### Band gaps across crystals of space group Cmmm

This table gives calculated band gaps for 9 crystals of space group Cmmm. The calculations used PBEsol and were run in FLEUR. The mean atomic mass comes straight from the formula, not from the calculations.

```json
[
  {"crystal": "NbInO4", "mean atomic mass (u)": 45, "band gap (eV)": 2.0},
  {"crystal": "GdCoNi4", "mean atomic mass (u)": 75, "band gap (eV)": 0.0},
  {"crystal": "HfCr3N4", "mean atomic mass (u)": 49, "band gap (eV)": 0.0},
  {"crystal": "HfGe2SnO8", "mean atomic mass (u)": 48, "band gap (eV)": 1.8},
  {"crystal": "TiGeO4", "mean atomic mass (u)": 31, "band gap (eV)": 1.2},
  {"crystal": "Ca3ZnF8", "mean atomic mass (u)": 28, "band gap (eV)": 5.6},
  {"crystal": "Mn3Zn4Cu", "mean atomic mass (u)": 61, "band gap (eV)": 0.0},
  {"crystal": "CaZnF4", "mean atomic mass (u)": 30, "band gap (eV)": 4.9},
  {"crystal": "TiVSi2", "mean atomic mass (u)": 39, "band gap (eV)": 0.0}
]
```

Crystals with a higher mean atomic mass tend to have a smaller band gap. Compare NbInO4 and TiGeO4. The mean atomic mass is 45 u for NbInO4 and 31 u for TiGeO4, so NbInO4 has the higher mean atomic mass. Still, its band gap of 2.0 eV is larger than the 1.2 eV of TiGeO4.

HfGe2SnO8 and TiVSi2 are another exception. HfGe2SnO8 has the higher mean atomic mass (48 u against 39 u), yet its band gap is larger than that of TiVSi2: 1.8 eV against 0.0 eV. Averaged over the 3 crystals that contain zinc, the band gap is 3.5 eV. For the others it is 0.8 eV.